**Table of films with (11-20) faces with computed ionisation energy and surface energy**

Here we have 15 films with (11-20) faces. Their ionisation energy and surface energy were computed with PBEsol, using VASP.

```
crystal           crystal structure    film  ionisation energy (eV)  surface energy (J/m²)
AlN(11-20)                 P6_3/mmc  16.5 Å                    4.59                  2.145
NbVN2(11-20)                   P3m1   6.1 Å                    4.26                  1.652
Gd2O3(11-20)                  P-3m1   7.4 Å                    4.07                  1.350
InCuO2(11-20)                   R3m   6.9 Å                    4.68                  0.774
AlGa2As3(11-20)                P3m1   4.0 Å                    5.37                  0.597
SrZrO2(11-20)                   R3m   5.5 Å                    2.73                  0.523
BiSb(11-20)                     R3m  11.1 Å                    4.40                  0.455
Zn5Te3Se2(11-20)                R3m   8.4 Å                    5.34                  0.306
AgInTe2(11-20)                 R-3m   4.2 Å                    5.37                  0.259
Pb5TeSeS3(11-20)                R3m   4.3 Å                    4.78                  0.257
AlCuTe2(11-20)                 R-3m   4.0 Å                    5.24                  0.221
NaTlF2(11-20)                  R-3m   3.5 Å                    5.96                  0.166
Cd2AsBr(11-20)                 P3m1   8.9 Å                    5.18                  0.164
LiAgCl2(11-20)                  R3m   6.0 Å                    6.43                  0.145
CaHgI2F2(11-20)                R-3m   7.8 Å                    6.27                  0.040
```

- If you compare crystals two at a time, the one with the higher surface energy mostly has the lower ionisation energy.
- Look at AlGa2As3(11-20) and Pb5TeSeS3(11-20) to see that the rule is not strict: AlGa2As3(11-20) has a higher surface energy (0.597 J/m² against 0.257 J/m²), but a higher ionisation energy (5.37 eV against 4.78 eV).
- The same thing happens with AlN(11-20) and SrZrO2(11-20). Here AlN(11-20) has the higher surface energy, 2.145 J/m² against 0.523 J/m², yet its ionisation energy is higher: 4.59 eV for AlN(11-20) and 2.73 eV for SrZrO2(11-20).
- A mean ionisation energy of 3.83 eV holds for the 3 crystals that contain oxygen, while the rest average 5.27 eV.
- Of all entries, LiAgCl2(11-20) has the highest ionisation energy, at 6.43 eV, and SrZrO2(11-20) the lowest, at 2.73 eV.